# Calculated Fermi velocity, degree of spin polarisation near the Fermi level and net spin moment per atom of crystals that contain nickel

Below are PW91 values of Fermi velocity, degree of spin polarisation near the Fermi level and net spin moment per atom for 8 crystals that contain nickel, all calculated with SIESTA. Crystal structures were taken from earlier PBEsol relaxations.

| crystal | structure | mean Fermi velocity (×10⁵ m/s) | degree of spin polarisation (%) | net moment per atom (μB) |
|---|---|---|---|---|
| CoNiPt2 | Pmmm | 3.3 | 56 | 0.83 |
| FeCoNiPt | Pmmm | 3.7 | 51 | 1.41 |
| FeCoNiPd | Pmmm | 3.5 | 62 | 1.41 |
| Fe2NiPt | Pmmm | 4.4 | 49 | 1.64 |
| MnFeCoNi | Pmmm | 2.6 | 37 | 1.12 |
| VNiSi | half-Heusler | 1.4 | 87 | 0.32 |
| FeCoNi2 | Pmmm | 3.2 | 62 | 1.42 |
| FeNi3 | Cmmm | 2.9 | 70 | 1.17 |

Of all entries, Fe2NiPt has the largest net spin moment per atom, at 1.64 μB, and VNiSi the smallest net spin moment per atom, at 0.32 μB. In most cases, the higher the Fermi velocity, the larger the net spin moment per atom. Exceptions exist. One is CoNiPt2, whose Fermi velocity of 3.3 ×10⁵ m/s is higher than the 2.9 ×10⁵ m/s of FeNi3, while its net spin moment per atom of 0.83 μB is smaller than the 1.17 μB of FeNi3.